Using SevenNet with SevenNet-l3i5, the bulk modulus, Poisson's ratio and density were calculated for 8 crystals of space group Cmmm. The table below shows what came out.

| crystal | bulk modulus (GPa) | Poisson's ratio | density (g/cm³) |
|---|---|---|---|
| CsRb3K2Br6 | 14.3 | 0.3312 | 3.550 |
| Zn2SeO | 70.5 | 0.3601 | 5.149 |
| MgMn2B2 | 124.2 | 0.2269 | 5.151 |
| Ba2SrNb3O9 | 168.2 | 0.3078 | 6.151 |
| TiMo | 172.8 | 0.4202 | 7.418 |
| IrRuO4 | 255.6 | 0.3686 | 9.029 |
| Mn3Zn4Pt | 93.6 | 0.3577 | 9.263 |
| AlCu2Ir | 185.2 | 0.3554 | 10.732 |

Of all the crystals in the table, AlCu2Ir has the highest density, at 10.732 g/cm³, and CsRb3K2Br6 has the lowest density, at 3.550 g/cm³. The density and the bulk modulus tend to go together here. In most cases, a crystal whose density is higher also has a bulk modulus that is higher, although there can be exceptions. We can see an exception when we compare Mn3Zn4Pt with Ba2SrNb3O9. Mn3Zn4Pt has the higher density (9.263 g/cm³ against 6.151 g/cm³), and yet its bulk modulus of 93.6 GPa is lower than the 168.2 GPa of Ba2SrNb3O9.